We calculated the mean nearest-neighbour distance and maximum zone-centre phonon frequency without LO shift of 9 crystals of space group C2 that contain oxygen with SevenNet-l3i5, using SevenNet 0.13.0, and collect the results in the table below.

| crystal | mean nearest-neighbour distance (Å) | max. phonon at Γ, no LO shift (cm⁻¹) |
|---|---|---|
| Na2TaNbO6 | 2.0645 | 717.46 |
| In3Cu5O4 | 1.9654 | 573.67 |
| MgHfTa2O8 | 1.9526 | 808.20 |
| LaNb2AlO8 | 1.9429 | 749.20 |
| LuScSi2O7 | 1.7355 | 1065.08 |
| Li6TaNbO16 | 1.7054 | 945.11 |
| SiGeO4 | 1.6557 | 1123.91 |
| TiC2O6 | 1.4274 | 1097.37 |
| SiCO4 | 1.4117 | 1756.07 |

A higher maximum zone-centre phonon frequency without LO shift is, for most of the crystals, accompanied by a smaller mean nearest-neighbour distance. This trend is not without exceptions. Na2TaNbO6 has a higher maximum zone-centre phonon frequency without LO shift than In3Cu5O4 (717.46 cm⁻¹ against 573.67 cm⁻¹), yet its mean nearest-neighbour distance is larger (2.0645 Å against 1.9654 Å). The highest maximum zone-centre phonon frequency without LO shift in the table belongs to SiCO4 (1756.07 cm⁻¹) and the lowest maximum zone-centre phonon frequency without LO shift to In3Cu5O4 (573.67 cm⁻¹).